The table below lists the change in volume per atom and density of states near the Fermi level of 12 niobium-doped crystals that contain oxygen, all calculated with PBEsol in VASP.

```
crystal    crystal structure                      defect  change in volume (%)  DOS within 0.4 eV of the Fermi level (states/eV per atom)
HfWO4                 P4/mmm  Nb-doped, cell of 24 atoms                  -0.5                                                        0.8
IrRuO4                  Cmmm  Nb-doped, cell of 24 atoms                   1.6                                                        0.5
IrO2                    Pa-3  Nb-doped, cell of 24 atoms                   1.3                                                        0.5
TiO                NiAs type  Nb-doped, cell of 36 atoms                   0.8                                                        0.4
TiVO4                P-42_1m  Nb-doped, cell of 24 atoms                   2.8                                                        0.4
ZrWCO                    R3m  Nb-doped, cell of 28 atoms                  -0.7                                                        0.3
Sr2TiTaO6               I4/m  Nb-doped, cell of 40 atoms                  -0.1                                                        0.2
Re3MoO12                Pmmm  Nb-doped, cell of 32 atoms                   1.4                                                        0.2
TaCrO4                  Cmmm  Nb-doped, cell of 24 atoms                  -0.2                                                        0.2
ReMoO6                  P4mm  Nb-doped, cell of 32 atoms                   1.4                                                        0.2
ReWO6                 P4/mbm  Nb-doped, cell of 32 atoms                   0.5                                                        0.1
ReW2O9                  Cmmm  Nb-doped, cell of 24 atoms                   1.2                                                        0.1
```

No crystal here exceeds Nb-doped TiVO4 in change in volume per atom, which reaches 2.8 %, and none falls below Nb-doped ZrWCO, at -0.7 %. Knowing the change in volume per atom of a crystal here tells us little about its density of states near the Fermi level. If we separate the 4 crystals that contain tungsten from the rest, the mean change in volume per atom comes to 0.1 % for that group and 1.1 % for the others.